# Calculated values: outward shift of the neighbours and maximum shift of a host atom of point defects in crystals that contain scandium

Calculations with MACE-MPA-0 in MACE 0.3.16 supplied the outward shift of the neighbours and maximum shift of a host atom of the 12 point defects in crystals that contain scandium shown in the table.

\begin{tabular}{lrrrr}
\hline
crystal & crystal structure & defect & mean outward shift of neighbours (Å) & max. shift of a host atom (Å) \\
\hline
ScGaO3 & P6\_3/mmc & Sc-on-Ga antisite, cell of 30 atoms & 0.071 & 0.093 \\
YSc2In2N5 & Cm & N vacancy (next to 1 In, 3 Sc and 2 Y), cell of 29 atoms & 0.075 & 0.164 \\
Sc8Se & P-62m & Sc vacancy (13-fold site), cell of 26 atoms & 0.000 & 0.170 \\
Sc2InN3 & I4/mmm & In vacancy, cell of 29 atoms & 0.147 & 0.175 \\
ScInCu & P6\_3/mmc & In vacancy, cell of 35 atoms & -0.072 & 0.217 \\
ScGeBiTe4 & – & Bi-on-Sc antisite, sheet, cell of 28 atoms & 0.165 & 0.225 \\
Sc2ZnSiO6 & P2\_1/c & Si-on-Zn antisite, cell of 40 atoms & -0.254 & 0.304 \\
ScAlBi2O6 & R3 & Sc-on-Bi antisite (site 2 of 2), cell of 30 atoms & -0.185 & 0.333 \\
ScZnInO4 & Imma & O vacancy (next to 2 In, 1 Sc and 1 Zn), cell of 27 atoms & 0.043 & 0.357 \\
ScSn3 & P6\_3/mmc & Sc-on-Sn antisite, cell of 24 atoms & -0.041 & 0.370 \\
ScAl3O6 & R3 & Al vacancy (site 2 of 3), cell of 39 atoms & 0.106 & 0.461 \\
Sc2MnSe4 & spinel & Se vacancy, cell of 27 atoms & 0.675 & 1.750 \\
\hline
\end{tabular}

Of all entries, the largest maximum shift of a host atom belongs to the Se vacancy in Sc2MnSe4 (1.750 Å) and the smallest maximum shift of a host atom to the Sc-on-Ga antisite in ScGaO3 (0.093 Å). Knowing the outward shift of the neighbours of one of these crystals gives little indication of its maximum shift of a host atom.